**Outward shift of the neighbours and maximum shift of a host atom of point defects in crystals that contain oxygen, a worked exercise**

The outward shift of the neighbours and maximum shift of a host atom of 13 point defects in crystals that contain oxygen appear in the table that follows. They come from calculations with PBEsol, carried out in VASP.

```
crystal     crystal structure                                                               defect  mean outward shift of neighbours (Å)  max. shift of a host atom (Å)
LaCuSO                 P4/nmm  La vacancy, +1% biaxial strain in the (001) plane, cell of 31 atoms                                 0.222                          0.223
Zr2HfTiO8               P-42m                                         Zr vacancy, cell of 23 atoms                                 0.203                          0.251
Mg2Al3InO8               R-3m                                  In-on-Al antisite, cell of 28 atoms                                 0.167                          0.197
KLiTa2O6                 Pmm2                            O vacancy (site 3 of 4), cell of 29 atoms                                 0.155                          0.374
Al2GaInO6                  R3                                  In-on-Ga antisite, cell of 40 atoms                                 0.105                          0.149
CaTaO3       cubic perovskite                                         Ca vacancy, cell of 39 atoms                                 0.102                          0.102
Ba3Ta2NiO9              P-3m1                           O vacancy (next to 2 Ta), cell of 29 atoms                                 0.044                          0.097
Mg4ZnCdO6                P2/m                            O vacancy (site 3 of 4), cell of 23 atoms                                 0.026                          0.033
IrWO6                  P4/mmm                                   W-on-Ir antisite, cell of 32 atoms                                 0.005                          0.026
Ba2ZrPbO6               Fm-3m                                  Pb-on-Ba antisite, cell of 40 atoms                                -0.005                          0.014
LiAlO2               P4_12_12                                  Al-on-Li antisite, cell of 32 atoms                                -0.089                          0.445
MgAlGaO4                  R3m                           O vacancy (next to 3 Ga), cell of 27 atoms                                -0.168                          0.168
ZnCdSiO4           I2_12_12_1                                  Si-on-Cd antisite, cell of 28 atoms                                -0.400                          0.608
```

Of all the crystals listed, the Si-on-Cd antisite in ZnCdSiO4 has the largest maximum shift of a host atom (0.608 Å) and the Pb-on-Ba antisite in Ba2ZrPbO6 the smallest (0.014 Å). No clear tendency links the outward shifts of the neighbours to the maximum shifts of a host atom of these crystals.